## Young's modulus, lattice parameter a and elastic constant C13 across crystals of space group P-4m2 that contain nickel

SevenNet calculations with SevenNet-0 gave the Young's modulus, lattice parameter a and elastic constant C13 of the 9 crystals of space group P-4m2 that contain nickel set out in the table. No calculation was needed for the mean atomic mass, which is fixed by the formula.

```
crystal	Young's modulus (GPa)	a (Å)	C13 (GPa)	mean atomic mass (u)
Mn2NiCuBiSb	59.8	4.33	74.9	93.8
FeNi3Pd3Pt	86.7	3.73	162.5	93.3
Ni2CuAg3Sn2	41.8	4.15	94.0	92.7
Mn2NiCuSb2	57.9	4.25	76.9	79.3
FeCo3Ni3Pd	157.7	3.57	185.6	64.4
Fe2Co3Ni3	132.3	3.54	146.8	58.1
Fe3Co2Ni7	136.9	3.56	141.0	58.0
MnFeCo3Ni3	127.4	3.54	106.0	58.0
TiAl2Co2Ni	102.3	3.76	121.7	46.4
```

- The elastic constant C13 is highest for FeCo3Ni3Pd (185.6 GPa) and lowest for Mn2NiCuBiSb (74.9 GPa).
- There is a general tendency in the table for a higher elastic constant C13 to go with a higher Young's modulus, although it does not hold for every pair.
- FeNi3Pd3Pt goes against this: its elastic constant C13 is higher than that of Fe3Co2Ni7 (162.5 GPa against 141.0 GPa), yet its Young's modulus is lower (86.7 GPa against 136.9 GPa).
- Taking only the 3 crystals that contain copper gives a mean elastic constant C13 of 81.9 GPa. The rest of the table gives 143.9 GPa.